# Computed band gaps of crystals of space group Ama2

The values of band gaps shown here for 7 crystals of space group Ama2 come from PBEsol calculations carried out in VASP 6.6.1. The column for mean atomic mass is derived from the formula alone and is not a calculated result.

```
crystal      band gap (eV)  mean atomic mass (u)
Ga2PbO4               3.43                    59
In2PbO4               2.35                    72
Mg2AlAgS4             1.36                    39
ZnCuAgSnTe4           0.00                   108
InAgS2                0.00                    72
Al2PbO4               3.91                    46
AlInAg2Se4            0.00                    84
```

- Replacing one element by the one below it in its group gives the series Al2PbO4 3.91 eV, Ga2PbO4 3.43 eV, In2PbO4 2.35 eV, and the band gap drops each time.
- Crystals with a higher mean atomic mass mostly show a smaller band gap, with some exceptions.
- Comparing Ga2PbO4 and Mg2AlAgS4 shows an exception. The mean atomic mass is higher for Ga2PbO4 (59 u) than for Mg2AlAgS4 (39 u). The band gap, however, is larger for Ga2PbO4 (3.43 eV) than for Mg2AlAgS4 (1.36 eV).